The density of states near the Fermi level and defect formation energy shown for these 10 point defects in crystals that contain cobalt are calculated values, obtained with PBEsol in VASP.

| crystal | crystal structure | defect | DOS within 0.4 eV of the Fermi level (states/eV per atom) | defect formation energy (eV) |
|---|---|---|---|---|
| Co3NiSi8 | Pmmm | Co vacancy (site 1 of 2), cell of 23 atoms | 0.250 | 2.7 |
| CoNi3Si3Ge | Pm | Ge-on-Ni antisite (next to 2 Co, 2 Ge, 2 Ni and 4 Si), cell of 32 atoms | 0.343 | 2.7 |
| Al5Co2Ni3 | Cmmm | Al-on-Ni antisite (site 1 of 2), cell of 40 atoms | 0.467 | 1.7 |
| CoPtO2 | R-3m | Co vacancy, cell of 27 atoms | 0.489 | 2.5 |
| CoCuSn2 | P-3m1 | Sn-on-Cu antisite, cell of 36 atoms | 0.583 | 0.6 |
| Co4SiGe | Pmc2_1 | Ge-on-Co antisite (next to 8 Co, 2 Ge and 3 Si), cell of 24 atoms | 0.894 | 1.5 |
| Fe8Co3Ni | Pm-3m | Fe-on-Co antisite, cell of 24 atoms | 0.983 | 0.5 |
| AlCo2 | P-3m1 | Co vacancy (next to 8 Co), cell of 35 atoms | 1.002 | 1.3 |
| ScZrCo4 | F-43m | Co vacancy, cell of 23 atoms | 1.232 | 2.4 |
| MnCo4Ni3 | P-4m2 | Ni-on-Mn antisite, cell of 32 atoms | 1.255 | 0.0 |

Among the 3 crystals that contain silicon, the mean defect formation energy is 2.3 eV, compared with 1.3 eV among the others. In most rows, defect formation energy and density of states near the Fermi level pull in opposite directions: a higher defect formation energy usually comes with a lower density of states near the Fermi level. The Co vacancy in ScZrCo4 and the Sn-on-Cu antisite in CoCuSn2 do not fit the pattern. The defect formation energy of the Co vacancy in ScZrCo4, 2.4 eV, is higher than that of the Sn-on-Cu antisite in CoCuSn2, 0.6 eV, but its density of states near the Fermi level is higher: 1.232 states/eV per atom versus 0.583 states/eV per atom.

The energies given are those of neutral defects, where atoms are exchanged with the pure elements.